### Computed net spin moments per atom for crystals that contain sulfur

Using VASP 6.6.1 with HSE06, we computed the net spin moments per atom of 10 crystals that contain sulfur, and the table reports the results. All structures used here were relaxed beforehand with PBE. The mean atomic mass is given for reference and follows from the formula, not from the calculations.

| crystal | structure | mean atomic mass (u) | net moment per atom (μB) |
|---|---|---|---|
| MnGeS2 | C2/m | 47.92 | 0.000 |
| Mn2TeS | P-6m2 | 67.38 | 0.000 |
| NiH2SO5 | C2/c | 19.20 | 0.222 |
| FeSO4 | Cmcm | 25.32 | 0.667 |
| MoSO | half-Heusler | 48.00 | 0.667 |
| MnSO4 | Cmcm | 25.17 | 0.833 |
| Cr4GaCuS8 | F-43m | 42.70 | 0.857 |
| NdHS | P4/nmm | 59.10 | 1.000 |
| MnHgS2 | P-4m2 | 79.91 | 1.250 |
| Mn3S4 | Fd-3m | 41.86 | 1.857 |

For these crystals, knowing the net spin moment per atom says little about the mean atomic mass.